## Electron affinity, ionisation energy and minimum direct gap of films that contain copper

We calculated the electron affinity, ionisation energy and minimum direct gap of 7 films that contain copper with rSCAN in GPAW, and the results are listed below. All calculations start from crystal structures relaxed with PBEsol.

| crystal | crystal structure | film | electron affinity (eV) | ionisation energy (eV) | minimum direct gap (eV) |
|---|---|---|---|---|---|
| CuAsS(100) | Pnma | 11.3 Å | 4.22 | 4.5 | 0.4 |
| InCuTeS(11-20) | R3m | 4.2 Å | 3.91 | 5.3 | 1.4 |
| CuCl(11-20) | wurtzite | 9.3 Å | 3.76 | 5.4 | 1.7 |
| CuH(11-20) | wurtzite | 8.5 Å | 3.74 | 4.7 | 1.2 |
| GaInCu2O4(10-10) | P-3m1 | 8.2 Å | 4.52 | 5.1 | 1.1 |
| BaCu2S2(100) | I4/mmm | 7.7 Å | 3.17 | 3.9 | 0.7 |
| GaCuSe2(110) | I-42d | 4.0 Å | 3.68 | 5.8 | 2.2 |

No crystal here goes above the minimum direct gap of GaCuSe2(110), which is 2.2 eV, or below that of CuAsS(100), which is 0.4 eV. If you sort the crystals by ionisation energy, the minimum direct gap generally climbs along with it, if not at every single step. Not all crystals follow this pattern. The ionisation energy is higher for CuAsS(100) (4.5 eV) than for BaCu2S2(100) (3.9 eV), whereas the minimum direct gap of CuAsS(100) (0.4 eV) is smaller than that of BaCu2S2(100) (0.7 eV).